Table of computed density and degree of spin polarisation near the Fermi level for crystals that contain nickel

Calculations with PBEsol in GPAW 26.7.0 provided the density and degree of spin polarisation near the Fermi level of the 13 crystals that contain nickel collected in the following table.

```
crystal                density (g/cm³)  degree of spin polarisation (%)
CeAl2Ni (Cmcm)                   5.833                               60
MnFe2NiB4 (Pm)                   7.087                               45
CrNiSb (half-Heusler)            7.935                               93
Co3NiSiGe (P3m1)                 8.602                                9
NiCu2Ru (P4/mmm)                10.065                               45
Ni3Pd (Cu3Au type)              10.147                               79
LuNi5 (P6/mmm)                  10.154                               19
NiPd (P-3m1)                    10.727                               74
Co3NiCu3Hg (P-6m2)              10.824                               56
NiAg2Rh (P4/mmm)                10.938                               51
CoNiRu2 (Pmm2)                  11.063                               10
Co2Ni2PdPt3 (P4mm)              14.937                               61
NiIr (P3m1)                     16.647                               21
```

No evident connection between the degree of spin polarisation near the Fermi level and the density can be discerned in these data. It should be recognized that such calculations cannot determine whether every crystal listed can actually be prepared. Several are known only from theory.